## Calculated minimum direct gaps for crystals of space group P2_1/c

The values in the table are computed ones: the minimum direct gaps of 6 crystals of space group P2_1/c, from HSE06@PBE runs in GPAW 26.7.0. Before these calculations, the structures had already been relaxed with PBEsol. Unlike the other columns, the mean atomic mass needs no calculation. It follows from the formula.

```
crystal    mean atomic mass (u)  minimum direct gap (eV)
CsInS3                       69                    3.132
BaLa2ZrO6                    60                    4.029
SrLa2ZrO6                    55                    4.915
SiGeO4                       27                    4.964
CaLa2ZrO6                    51                    5.201
LiBO2                        12                    7.450
```

- Sorted from the largest minimum direct gap to the smallest minimum direct gap, the list starts with LiBO2 at 7.450 eV and ends with CsInS3 at 3.132 eV.
- There is a tendency in the table: a higher mean atomic mass mostly comes with a smaller minimum direct gap.
- An example that breaks the trend is CaLa2ZrO6, which has a higher mean atomic mass than SiGeO4 (51 u and 27 u) but a minimum direct gap that is larger (5.201 eV and 4.964 eV).
- The minimum direct gap falls step by step in the series CaLa2ZrO6 5.201 eV, SrLa2ZrO6 4.915 eV, BaLa2ZrO6 4.029 eV, where only one element changes, each time to the one below it in the same group.